Minimum direct gap, effective electron mass and volume per atom computed for a set of crystals of three elements

The table lists 10 crystals of three elements with their minimum direct gap, effective electron mass and volume per atom. We calculated these values with BLYP+D3, using SIESTA.

```
crystal,structure,minimum direct gap (eV),electron mass (mₑ),volume per atom (Å³)
Ca2I3Br,P3m1,4.3,0.809,38.9
Sr2I3Br,P3m1,4.2,0.689,43.5
Ba4ClF7,Pm,5.9,0.493,21.2
MgCdCl4,C2/m,3.9,0.465,23.7
CdHgCl4,C2/m,2.8,0.395,25.0
ZnCdCl4,C2/m,3.8,0.389,23.1
MgZn3O4,Pmm2,1.4,0.215,12.5
Al3Sb2As,P3m1,0.5,0.206,28.5
MgGeAs2,Pna2_1,0.6,0.067,25.2
ZnCd2Te3,Cm,0.6,0.055,33.8
```

A larger effective electron mass usually goes with a larger minimum direct gap in this set. The trend does not hold for Al3Sb2As and ZnCd2Te3. Al3Sb2As has an effective electron mass of 0.206 mₑ, which is larger than the 0.055 mₑ of ZnCd2Te3. Its minimum direct gap of 0.5 eV is still smaller than the 0.6 eV of ZnCd2Te3. For the 3 crystals that contain zinc, the effective electron mass averages 0.220 mₑ. For the others, it averages 0.446 mₑ. Among these crystals, the effective electron mass is largest for Ca2I3Br (0.809 mₑ). It is smallest for ZnCd2Te3 (0.055 mₑ).